**Computed outward shift of the neighbours and maximum shift of a host atom of nitrogen vacancies**

The table lists the outward shift of the neighbours and maximum shift of a host atom of 12 nitrogen vacancies. All values were calculated with GFN1-xTB in tblite.

```
crystal    crystal structure                                                                defect  mean outward shift of neighbours (Å)  max. shift of a host atom (Å)
Ti4CN3                 P-3m1                             N vacancy (site 2 of 2), cell of 31 atoms                                  0.00                          0.046
B2PN                    P3m1                                           N vacancy, cell of 35 atoms                                 -0.42                          1.707
Ti2CN                  P-3m1                             N vacancy (site 2 of 2), cell of 47 atoms                                 -0.03                          0.035
Ti4C3N                  R-3m                                           N vacancy, cell of 31 atoms                                  0.00                          0.020
V4C3N                  Pm-3m                                           N vacancy, cell of 31 atoms                                 -0.07                          0.067
Ti2N                I4_1/amd                                           N vacancy, cell of 29 atoms                                 -0.03                          0.093
TiN                rock salt                                           N vacancy, cell of 53 atoms                                 -0.08                          0.081
Ti3CN2                 P-3m1                                           N vacancy, cell of 23 atoms                                 -0.02                          0.034
HfTi3N4                 Pmmm                             N vacancy (site 2 of 3), cell of 31 atoms                                 -0.07                          0.183
InN                   I4/mmm  N vacancy, −2.4% biaxial strain in the (001) plane, cell of 31 atoms                                  0.03                          0.144
Si5GeN8                   Pm                             N vacancy (site 3 of 8), cell of 41 atoms                                 -0.17                          0.448
HfSi4GeN8                 Pm                             N vacancy (site 8 of 8), cell of 41 atoms                                 -0.22                          0.222
```

Sorting by outward shift of the neighbours roughly reverses the order by maximum shift of a host atom. Crystals with a larger outward shift of the neighbours mostly have a smaller maximum shift of a host atom. The trend does not hold for the N vacancy in InN and the N vacancy in Ti2CN. Outward shift of the neighbours: 0.03 Å for the N vacancy in InN, -0.03 Å for the N vacancy in Ti2CN. Maximum shift of a host atom: 0.144 Å for the N vacancy in InN, 0.035 Å for the N vacancy in Ti2CN. So the N vacancy in InN has the larger outward shift of the neighbours, but its maximum shift of a host atom is larger. 7 crystals in the table contain titanium. Their mean outward shift of the neighbours is -0.03 Å, against -0.17 Å for the rest.